We calculated the work function, surface energy and density of states near the Fermi level of 13 films with (001) faces with PBE, running the calculations in Quantum ESPRESSO 7.5. The table gathers the results.

| crystal | crystal structure | film | work function (eV) | surface energy (J/m²) | DOS within 0.2 eV of the Fermi level (states/eV per atom) |
|---|---|---|---|---|---|
| LaMnSi2(001) | Cmcm | 4.0 Å | 3.5 | 1.340 | 0.61 |
| Ti3Al2Ga(001) | P2/m | 6.9 Å | 4.3 | 1.720 | 1.29 |
| Mn2Ru3(001) | Immm | 19.9 Å | 4.3 | 2.709 | 1.24 |
| In(001) | bcc | 17.1 Å | 3.6 | 0.367 | 0.49 |
| Ge(001) | Pm-3m | 16.3 Å | 4.2 | 0.366 | 0.47 |
| Pt2Ir(001) | Immm | 4.2 Å | 5.5 | 2.042 | 2.70 |
| FeMo2(001) | Fmmm | 6.4 Å | 5.0 | 2.936 | 1.03 |
| FeB(001) | Pnma | 8.0 Å | 4.7 | 2.733 | 0.64 |
| Co3Ir2(001) | Immm | 12.9 Å | 4.9 | 2.722 | 1.44 |
| ScBN2(001) | C2/m | 9.9 Å | 4.3 | 0.454 | 0.13 |
| ZrTi4N5(001) | I4/m | 8.7 Å | 2.7 | 1.248 | 0.48 |
| WMo(001) | P2_1/m | 15.6 Å | 4.2 | 2.992 | 0.64 |
| FeCoNi(001) | P2/m | 12.2 Å | 5.0 | 2.360 | 0.92 |

There is a tendency here, though not a strict law. A higher density of states near the Fermi level generally goes with a larger work function. LaMnSi2(001) and ScBN2(001) run against this tendency. LaMnSi2(001) has the higher density of states near the Fermi level of the two (0.61 states/eV per atom and 0.13 states/eV per atom), while its work function is smaller (3.5 eV and 4.3 eV). Averaged over the 3 crystals that contain iron, the work function is 4.9 eV, compared with 4.2 eV for the remaining crystals.